## Maximum gap near the Fermi level and maximum atomic spin moment for point defects in crystals that contain sulfur

Below you will find 14 point defects in crystals that contain sulfur, each with its maximum gap near the Fermi level and maximum atomic spin moment. These numbers were calculated, not measured: the method is PBE0, and the program is VASP. Before these calculations, the crystal structures had been relaxed with a different method, PBE+D3(BJ).

```
crystal	crystal structure	defect	max. gap near the Fermi level (eV)	max. spin moment of an atom (μB)
W2TeS3	P3m1	S vacancy (site 3 of 3), cell of 23 atoms	1.078	0.0
WMoTe2S2	P-6m2	S vacancy, cell of 23 atoms	0.589	0.0
AlPSe2S2	P-4	P vacancy, cell of 23 atoms	1.888	0.2
WS2	P6_3/mmc	Cl-doped, cell of 24 atoms	0.794	0.2
Sn3SeS5	P3m1	As-doped, cell of 36 atoms	0.846	0.3
Mo2SeS3	P3m1	Cl-doped, cell of 24 atoms	0.723	0.3
SnS2	P6_3mc	6.25% As	0.519	0.3
Mo2Se3S	P3m1	Sc-doped, cell of 24 atoms	0.380	0.3
SbSBr	Pnma	S-on-Br antisite, cell of 24 atoms	1.620	0.3
MoS2	P6_3/mmc	Re-doped, cell of 24 atoms	0.660	0.3
MoSeS	P3m1	25% V	0.364	1.1
WSeS	P-6m2	25% V	0.869	1.1
TiSnS4	P3m1	V-doped, cell of 24 atoms	0.913	1.2
WMoSeS3	P3m1	Fe-doped, cell of 24 atoms	0.736	3.0
```

The largest maximum gap near the Fermi level belongs to the P vacancy in AlPSe2S2 (1.888 eV), and the smallest to MoSeS with 25% V (0.364 eV). The maximum atomic spin moment does not follow the maximum gap near the Fermi level in any clear way for these crystals. We can split the table into two groups: 6 crystals that contain molybdenum, with a mean maximum gap near the Fermi level of 0.575 eV, and the rest, with a mean of 1.066 eV.